I calculated the minimum direct gaps of 19 crystals that contain oxygen with LDA (VWN) in FLEUR MaX-R8.1, and the results are in the table below. These values were computed on structures that had already been relaxed with LDA. The mean atomic mass is given by the formula alone, so it is not a calculated result.

```
crystal            structure  mean atomic mass (u)  minimum direct gap (eV)
SiPbO4                  Cmmm                    50                    0.224
TiBr2O                P4/mmm                    56                    0.580
Cu2O                   Pn-3m                    48                    0.709
TiPbO4                  Cmmm                    53                    0.837
MgZn2O3                 P3m1                    34                    1.313
BaNaZrBiO6             F-43m                    56                    1.608
TiO2                fluorite                    27                    1.805
TiO2                P4_2/mnm                    27                    1.833
TiOF2                 P4/mmm                    25                    2.115
Mg3ZnO4                 P3m1                    25                    2.188
BaNaZrNbO6             F-43m                    44                    2.348
TiO2                P4_2/nmc                    27                    2.404
BaNaZrTaO6             F-43m                    53                    2.685
ScTaO4                 P-4m2                    48                    2.988
BaSrZr2O6               Amm2                    50                    3.475
LaAlO3      cubic perovskite                    43                    3.563
BaZr2PbO6               Amm2                    62                    3.727
ZrO2                fluorite                    41                    3.776
HfO2                P4_2/mnm                    70                    3.905
```

I don't see a clear connection between the mean atomic mass and the minimum direct gap in these results. The smallest minimum direct gap belongs to SiPbO4, at 0.224 eV. The largest belongs to HfO2, at 3.905 eV. Taking the 6 crystals that contain zirconium on their own, their minimum direct gap averages 2.937 eV, against 1.882 eV for the rest.